### Results for crystals with the Heusler structure that contain silver: lattice parameter a and density of states near the Fermi level

The following table covers 14 crystals with the Heusler structure that contain silver. It shows their calculated lattice parameter a and density of states near the Fermi level, obtained with r2SCAN in VASP.

| crystal | a (Å) | DOS within 0.2 eV of the Fermi level (states/eV per atom) |
|---|---|---|
| LaMgAg2 | 7.225 | 0.902 |
| LaInAg2 | 7.201 | 0.367 |
| CdAg2Pb | 7.006 | 0.305 |
| MgInAg2 | 6.691 | 0.195 |
| MnAg2Sn | 6.662 | 0.251 |
| MgCdAg2 | 6.642 | 0.253 |
| CdAg2Au | 6.610 | 0.268 |
| Li2TlAg | 6.544 | 0.295 |
| LiCdAg2 | 6.536 | 0.296 |
| AgPd2Sn | 6.449 | 0.365 |
| LiGaAg2 | 6.299 | 0.260 |
| Li2AgAu | 6.224 | 0.248 |
| AlCu2Ag | 6.025 | 0.253 |
| Al2CoAg | 6.011 | 0.564 |

We find no clear trend connecting density of states near the Fermi level and lattice parameter a for these crystals. LaMgAg2 has the highest density of states near the Fermi level in the table, 0.902 states/eV per atom. At the other end, MgInAg2 has the lowest density of states near the Fermi level, 0.195 states/eV per atom.